For 8 point defects in crystals that contain rhodium, the density of states near the Fermi level and defect formation energy were calculated with r2SCAN in GPAW and are given in the table.

| crystal | crystal structure | defect | DOS within 0.4 eV of the Fermi level (states/eV per atom) | defect formation energy (eV) |
|---|---|---|---|---|
| RhB | NiAs type | Rh vacancy, cell of 31 atoms | 0.17 | 2.06 |
| Al3Rh2Ru | P4/mmm | Rh-on-Ru antisite, cell of 24 atoms | 0.22 | −0.99 |
| LiAl2Rh | Heusler | Al-on-Rh antisite, cell of 32 atoms | 0.30 | 2.17 |
| Rh3Pb2Se2 | R-3m | Rh-on-Pb antisite (6-fold site), cell of 28 atoms | 0.47 | 2.17 |
| RhTe2 | Pa-3 | Rh-on-Te antisite, cell of 24 atoms | 0.63 | 3.10 |
| Rh2Bi | antifluorite | Bi vacancy, cell of 23 atoms | 0.72 | 3.10 |
| TiRh3 | Cu3Au type | Rh vacancy, cell of 31 atoms | 0.87 | 1.70 |
| Rh | fcc | H interstitial, cell of 28 atoms | 1.33 | 0.39 |

The highest density of states near the Fermi level in the table belongs to the H interstitial in Rh, at 1.33 states/eV per atom, and the lowest to the Rh vacancy in RhB, at 0.17 states/eV per atom. No clear trend links the defect formation energy to the density of states near the Fermi level here.

The defects considered here are neutral. Defect energies are given for exchange of atoms with the pure elements.